### Minimum direct gaps for a set of crystals that contain rubidium

For 11 crystals that contain rubidium, the minimum direct gaps were calculated with r2SCAN, using VASP 6.6.1, and are collected in the table that follows. All structures entered the calculations in the form obtained from an earlier relaxation with PBE. The column of mean atomic masses is derived from the formulas and not from the calculations.

| crystal | structure | mean atomic mass (u) | minimum direct gap (eV) |
|---|---|---|---|
| RbTlSn2I6 | P4/mmm | 128.87 | 0.6 |
| CsRbSn2I6 | P4/mmm | 121.72 | 0.6 |
| RbKSn2I6 | P4/mmm | 112.34 | 0.6 |
| Rb2PtS2 | Immm | 86.03 | 2.0 |
| RbCaIBr2 | Pmma | 82.45 | 4.2 |
| Rb2Se5 | P2_12_12_1 | 80.83 | 1.3 |
| Rb2LaLuS4 | C2/m | 76.63 | 2.9 |
| Rb2PbO3 | Cmc2_1 | 71.02 | 1.7 |
| Rb6IClO2 | P4/mmm | 70.72 | 0.9 |
| Rb2WO4 | spinel | 59.82 | 5.1 |
| Rb2TeCl6 | Fm-3m | 56.80 | 3.1 |

Averaged over the 3 crystals that contain tin, the minimum direct gap is 0.6 eV. For the remaining crystals the mean is 2.6 eV. A general tendency may be observed here: the higher the mean atomic mass, the smaller, as a rule, the minimum direct gap. Consider, as a counterexample, RbCaIBr2 and Rb6IClO2. The mean atomic mass is 82.45 u for RbCaIBr2 and 70.72 u for Rb6IClO2, whereas the minimum direct gap is 4.2 eV and 0.9 eV, so the minimum direct gap of RbCaIBr2 is larger despite its higher mean atomic mass.